The table below lists the outward shift of the neighbours, defect formation energy and maximum shift of a host atom of 7 point defects in crystals that contain titanium, calculated with PBE in VASP.

```
crystal,crystal structure,defect,mean outward shift of neighbours (Å),defect formation energy (eV),max. shift of a host atom (Å)
ZrTiO4,Pmc2_1,"Ti vacancy, cell of 23 atoms",0.37,15.50,1.1
KLaTi2O6,Amm2,"O vacancy (site 1 of 4), cell of 29 atoms",0.14,5.06,0.4
HfTiN2,P4/mmm,"N vacancy (next to 4 Hf and 2 Ti), cell of 31 atoms",0.03,3.30,0.0
NaTiSi2O6,C2/c,"Ti vacancy, cell of 39 atoms",0.15,3.04,0.7
TiTa2NbAl12,Pmmm,"Nb-on-Al antisite (site 1 of 6), cell of 32 atoms",0.02,0.76,0.1
Ti3Ir,Pm-3n,"Ti-on-Ir antisite, cell of 32 atoms",0.07,0.68,0.1
ZrTi2Pb3O9,Pmm2,"Zr-on-Pb antisite (site 2 of 2), cell of 30 atoms",-0.14,-2.19,0.7
```

- There is a broad tendency for the defect formation energy to follow the outward shift of the neighbours, so that a larger outward shift of the neighbours mostly comes with a higher defect formation energy.
- Compare the Ti vacancy in NaTiSi2O6 with the O vacancy in KLaTi2O6. The former has the larger outward shift of the neighbours, 0.15 Å against 0.14 Å, but its defect formation energy is lower, 3.04 eV against 5.06 eV.
- No crystal here exceeds the Ti vacancy in ZrTiO4 in defect formation energy, and none falls below the Zr-on-Pb antisite in ZrTi2Pb3O9, whose value of −2.19 eV compares with 15.50 eV for the Ti vacancy in ZrTiO4.

The defect energies are for neutral defects, where atoms are exchanged with the pure elements.